### Table of basal-plane product of resistivity and mean free path and minimum optical phonon frequency for crystals of space group P-6m2

The table below lists the basal-plane product of resistivity and mean free path and minimum optical phonon frequency of 8 crystals of space group P-6m2, as calculated with PBEsol in GPAW. The mean atomic mass was determined from the chemical formula and not from the calculations.

| crystal | mean atomic mass (u) | basal-plane product of resistivity and mean free path (×10⁻¹⁶ Ω m²) | min. optical phonon at Γ (cm⁻¹) |
|---|---|---|---|
| NbVC2 | 42 | 10.615 | 210.8 |
| W2MoC3 | 83 | 19.418 | 152.8 |
| TaW2C3 | 97 | 10.621 | 127.5 |
| TaRuGe | 118 | 13.761 | 115.5 |
| NbRuGe | 89 | 14.648 | 115.2 |
| Au2PdSn | 155 | 10.512 | 86.9 |
| VRuGe | 75 | 11.403 | 79.8 |
| InAu2Sn | 157 | 11.635 | 58.4 |

Knowing the basal-plane product of resistivity and mean free path of a crystal in this table gave little indication of its mean atomic mass. Along the series VRuGe 11.403 ×10⁻¹⁶ Ω m², NbRuGe 14.648 ×10⁻¹⁶ Ω m², TaRuGe 13.761 ×10⁻¹⁶ Ω m², steps down the group did not all move the basal-plane product of resistivity and mean free path in the same direction.

Although their basal-plane product of resistivity and mean free path was almost identical, 10.621 ×10⁻¹⁶ Ω m² for TaW2C3 and 10.512 ×10⁻¹⁶ Ω m² for Au2PdSn, the two differed clearly in mean atomic mass, with 97 u against 155 u. The basal-plane product of resistivity and mean free path ranged from 10.512 ×10⁻¹⁶ Ω m² for Au2PdSn to 19.418 ×10⁻¹⁶ Ω m² for W2MoC3.